### Worked example on films that contain silicon: work function and mean nearest-neighbour distance

In the table, 6 films that contain silicon appear with their work function and mean nearest-neighbour distance. Each value was calculated with vdW-DF-cx in SIESTA.

```
crystal,crystal structure,film,work function (eV),mean nearest-neighbour distance (Å)
AlNi2Pt2Si3(010),–,"11 Å, Al at the surface",4.1,2.3589
Ni2Pt2Si3Ge(010),–,"11 Å, Ge at the surface",4.7,2.3746
NiPtSi2(010),–,"11 Å, Si at the surface",4.8,2.3476
HfCoNiSi2(100),I-4m2,7.5 Å,4.3,2.3217
Si2Sn(110),I4/mmm,4.7 Å,4.2,2.6568
NiSi2(111),fluorite,6.2 Å,4.6,2.3320
```

In this set, the work function ranged from 4.1 eV for AlNi2Pt2Si3(010) to 4.8 eV for NiPtSi2(010). The work function did not follow the mean nearest-neighbour distance in any clear way here.